# Table of densities of states near the Fermi level for crystals of space group Pmm2

Below you find the densities of states near the Fermi level for 12 crystals of space group Pmm2. The numbers are calculated values. We used PBEsol in SIESTA. Unlike the other columns, the mean atomic mass depends only on the formula.

```
crystal     DOS within 0.2 eV of the Fermi level (states/eV per atom)  mean atomic mass (u)
CoPdSbAs                                                        0.607                    91
In3Cu3Sn2                                                       0.367                    97
Ni3Ag3Sn2                                                       0.628                    92
HfTi3Si4                                                        0.536                    54
FeCoNiCu                                                        0.775                    59
Zn3Pt3SnSb                                                      0.256                   128
MnFe6Co                                                         1.154                    56
Ge2SnPb                                                         0.183                   118
TaNbC2                                                          0.804                    74
Ta3Nb3In2                                                       1.469                   131
In2B2AsP3                                                       0.073                    52
Cr2RuMoN4                                                       0.589                    45
```

Knowing the mean atomic mass of a crystal in this table does not tell you much about its density of states near the Fermi level. The highest density of states near the Fermi level belongs to Ta3Nb3In2 (1.469 states/eV per atom). The lowest density of states near the Fermi level belongs to In2B2AsP3 (0.073 states/eV per atom). Among the crystals that contain tin, 4 in all, the mean density of states near the Fermi level is 0.358 states/eV per atom. Among the others it is 0.751 states/eV per atom.